Results for crystals that contain carbon: densities of states near the Fermi level

The values in this table come from PBEsol calculations in VASP 6.6.1 and cover the densities of states near the Fermi level of 8 crystals that contain carbon. The crystal structures come from a prior relaxation with r2SCAN. The mean atomic mass column derives from the formula of each crystal, not from the calculations.

```
crystal,structure,DOS within 0.2 eV of the Fermi level (states/eV per atom),mean atomic mass (u)
Si3Ge2PbC2,Cmm2,0.27,57.59
YC2,I4/mmm,0.26,37.64
Si6GeC,R3,0.13,31.64
Ge2C,Imm2,0.06,52.42
Si3Ge2SnC2,Cmm2,0.21,46.53
Ta3NbSiC3,Immm,0.45,87.48
HfTa4C5,Immm,0.27,96.23
Zr2AlC,P6_3/mmc,0.34,55.36
```

Ranking the crystals by mean atomic mass and by density of states near the Fermi level gives broadly similar orders, with a higher mean atomic mass usually meaning a higher density of states near the Fermi level. Counter to this tendency, the density of states near the Fermi level of Ge2C (0.06 states/eV per atom) is lower than that of YC2 (0.26 states/eV per atom), even though the mean atomic mass of Ge2C is higher (52.42 u vs 37.64 u).